Films that contain zinc, with calculated band gap, electron affinity and surface energy

Here you will find 15 films that contain zinc, each with its band gap, electron affinity and surface energy. None of these values are measured. They come from PBEsol calculations run in the unnamed plane-wave code.

```
crystal,crystal structure,film,band gap (eV),electron affinity (eV),surface energy (J/m²)
BaZnF4(010),Cmc2_1,14.6 Å,4.64,2.623,0.3
ZnCN2(110),I-42d,12.4 Å,3.12,3.032,0.4
Mg2Zn2SeS3(11-20),P3m1,7.9 Å,2.59,3.420,0.5
Mg2Zn2CdS5(11-20),R3m,3.9 Å,2.57,3.584,0.4
Mg2ZnSe2S(100),Cmc2_1,18.5 Å,2.50,3.557,0.5
Zn4HgTe2Se3(11-20),R3m,4.2 Å,2.12,3.419,0.2
ZnInAsTe(11-20),R3m,4.3 Å,1.62,3.580,0.4
ZnCdTe2(11-20),P3m1,11.0 Å,1.62,3.663,0.2
MgZn4Te5(11-20),R3m,6.5 Å,1.58,3.713,0.3
MgZn4O5(100),I-4,3.6 Å,1.48,4.898,1.8
Zn6As3BrCl2(10-10),P31m,6.2 Å,1.45,3.951,0.2
BaZn2P2(100),I4/mmm,4.0 Å,1.19,2.256,0.7
ZnHgS2(10-10),P6_3mc,6.8 Å,0.96,4.578,0.3
MgZn2Cd3O6(10-10),P31m,10.1 Å,0.94,4.980,0.7
ZnHg3Te2Se2(010),Cm,10.9 Å,0.55,4.527,0.2
```

Across the table, a larger band gap tends to go with a smaller electron affinity. Mg2Zn2CdS5(11-20) and BaZn2P2(100) are an example where the tendency fails: the band gap of Mg2Zn2CdS5(11-20) is larger (2.57 eV against 1.19 eV), and still its electron affinity, 3.584 eV, is larger than the 2.256 eV found for BaZn2P2(100). The electron affinity ranges from 2.256 eV for BaZn2P2(100) to 4.980 eV for MgZn2Cd3O6(10-10).